## Band gaps for a set of crystals that contain niobium

This table gives calculated values of band gaps for 8 crystals that contain niobium. The calculations were done with r2SCAN+rVV10 in the unnamed code. The mean atomic mass is fixed by the formula alone, so it does not depend on the calculations.

```
crystal           band gap (eV)  mean atomic mass (u)
NbSi2 (P6_222)              0.0                 49.69
NaNbO3 (P4/mbm)             2.1                 32.78
NbH2 (CdI2 type)            0.0                 31.64
NbCl5 (C2/m)                2.5                 45.03
LaNbO4 (I4_1/a)             4.7                 49.30
LiNbO3 (R-3)                4.4                 29.57
LiNbO3 (R-3c)               3.0                 29.57
Nb2O5 (C2/m)                2.7                 37.97
```

Compare NbSi2 with LaNbO4. Their mean atomic mass is almost identical, at 49.69 u and 49.30 u, yet the band gap is 0.0 eV for NbSi2 and 4.7 eV for LaNbO4. If you compare the mean atomic mass with the band gap, you will not find any clear pattern here. Averaged over the 5 crystals that contain oxygen, the band gap is 3.4 eV, compared with 0.8 eV for the remaining crystals.